# Results for tin vacancies in crystals that contain oxygen: maximum gap near the Fermi level, maximum atomic spin moment, maximum shift of a host atom and outward shift of the neighbours

The table below lists the maximum gap near the Fermi level, maximum atomic spin moment, maximum shift of a host atom and outward shift of the neighbours of 7 tin vacancies in crystals that contain oxygen, all calculated with PBEsol in the unnamed code.

\begin{tabular}{lrrrrrr}
\hline
crystal & crystal structure & defect & max. gap near the Fermi level (eV) & max. spin moment of an atom (μB) & max. shift of a host atom (Å) & mean outward shift of neighbours (Å) \\
\hline
CdSnO3 & R32 & Sn vacancy, cell of 29 atoms & 0.52 & 0.48 & 0.267 & 0.21 \\
SnSiO4 & P2 & Sn vacancy (site 1 of 2), cell of 35 atoms & 2.11 & 0.26 & 0.983 & -0.31 \\
MgZnSn2O6 & R3 & Sn vacancy (site 1 of 2), cell of 39 atoms & 1.75 & 0.47 & 0.281 & 0.21 \\
Hf2SiSnO8 & I-4m2 & Sn vacancy, cell of 47 atoms & 2.51 & 0.66 & 0.211 & -0.04 \\
HfSnO4 & Cm & Sn vacancy (site 2 of 2), cell of 35 atoms & 1.58 & 0.87 & 0.739 & 0.09 \\
SiGeSn2O8 & P2 & Sn vacancy (site 1 of 2), cell of 47 atoms & 1.90 & 0.40 & 0.219 & 0.04 \\
GeSn3O8 & Cmmm & Sn vacancy (site 1 of 2), cell of 47 atoms & 0.99 & 0.45 & 0.177 & 0.07 \\
\hline
\end{tabular}

- The 3 crystals that contain silicon have a mean outward shift of the neighbours of -0.10 Å, while the rest average 0.14 Å.
- A larger outward shift of the neighbours and a smaller maximum gap near the Fermi level tend to go together in these crystals, even if not every crystal fits the pattern.
- Look at the Sn vacancy in MgZnSn2O6 and the Sn vacancy in GeSn3O8 to see that the rule is not strict: the Sn vacancy in MgZnSn2O6 has a larger outward shift of the neighbours (0.21 Å against 0.07 Å), but a larger maximum gap near the Fermi level (1.75 eV against 0.99 eV).